**Films that contain sulfur: electron affinity, band gap and ionisation energy**

PBE+D3(BJ) calculations in CP2K give the electron affinity, band gap and ionisation energy of the 8 films that contain sulfur listed here. All structures had first been relaxed, using PBE.

| crystal | crystal structure | film | electron affinity (eV) | band gap (eV) | ionisation energy (eV) |
|---|---|---|---|---|---|
| K2Ge2CS(11-20) | P3m1 | 7.0 Å | 1.2 | 0.4 | 1.66 |
| SrS(110) | rock salt | 12.9 Å | 1.9 | 2.2 | 4.11 |
| LaCuSO(100) | P4/nmm | 4.0 Å | 2.9 | 1.4 | 4.29 |
| KSbS2(001) | C2/c | 5.9 Å | 3.5 | 1.5 | 4.96 |
| Ga2CS(11-20) | R3m | 7.0 Å | 4.2 | 1.0 | 5.20 |
| LaLuS3(100) | P2_1/m | 20.6 Å | 3.5 | 2.0 | 5.50 |
| ZnHgS2(11-20) | R3m | 6.0 Å | 4.4 | 1.5 | 5.93 |
| LiAlS2(11-20) | R3m | 3.8 Å | 3.1 | 3.5 | 6.66 |

The electron affinity mostly rises with the ionisation energy: a higher ionisation energy tends to mean a larger electron affinity. Exceptions exist. For LiAlS2(11-20), the ionisation energy is 6.66 eV and the electron affinity 3.1 eV, for Ga2CS(11-20) they are 5.20 eV and 4.2 eV, so the ionisation energy of LiAlS2(11-20) is higher while its electron affinity is smaller.